Crystals that contain tellurium and their cohesive energies

We calculated the cohesive energies of 14 crystals that contain tellurium. The method was Hartree-Fock. The calculations ran in VASP. The structures used here come from an earlier relaxation with r2SCAN. Unlike the other values, the mean atomic mass is fixed by the formula.

```
crystal	structure	mean atomic mass (u)	cohesive energy (eV/atom)
ZnTe	zinc blende	96.5	1.358
TeSO6	R-3	32.0	0.702
Ga2Te3	Imm2	104.4	1.487
CaTe	NiAs type	83.8	2.808
BeCdTeSe	Pmm2	82.0	1.889
MgTe	NiAs type	76.0	1.816
MgCdTe2	P-3m1	98.0	1.349
ZnBeTe2	R3m	82.4	1.780
TeO3	R-3c	43.9	1.057
HgZnTe2	P-4m2	130.3	0.937
LiInTe2	P3m1	94.2	1.539
TeSeO6	R-3	37.8	0.600
LiAlTe2	P3m1	72.3	1.796
ZnCdTeSe	Pmm2	96.1	1.470
```

The cohesive energy ranges from 0.600 eV/atom for TeSeO6 to 2.808 eV/atom for CaTe. In this table the mean atomic mass and the cohesive energy show no clear relation.